This table holds calculated values of the band gaps for 14 crystals that contain caesium, obtained with r2SCAN in VASP. We use crystal structures that were relaxed beforehand with PBEsol. The formula fixes the mean atomic mass, so this column does not depend on the calculations.

```
crystal        structure  band gap (eV)  mean atomic mass (u)
Cs2AuBiBr6        P4/mmm            0.0                   115
CsRbAgBiBr6         P4mm            0.0                   101
CsGaRu2O6         P4/mmm            0.0                    50
CsLu2AsC            P4mm            0.8                   114
CsRb5Au2Ge8         Pmm2            1.0                    96
Cs3AuGe4            Pmmn            1.1                   111
Cs2PtC2            P-3m1            1.3                    97
Cs2LiBiCl6        P4/mmm            1.7                    69
Cs2TiAg2S4      P4_2/mcm            1.7                    73
Cs2AlCuCl6         P-3m1            2.8                    57
CsLiH2O2              Pm            3.5                    29
Cs2NaLaBr2Cl4     P4/mmm            3.6                    73
CsKSnF6             P3m1            6.4                    45
CsHF2             I4/mcm            7.4                    43
```

Splitting the table, we find a mean band gap of 0.6 eV for the 3 crystals that contain bismuth and of 2.7 eV for the rest. In most cases, a crystal with a larger band gap has a lower mean atomic mass. The tendency does not hold for Cs2PtC2 and CsGaRu2O6. With 1.3 eV against 0.0 eV, Cs2PtC2 has the larger band gap, yet its mean atomic mass is higher: 97 u against 50 u.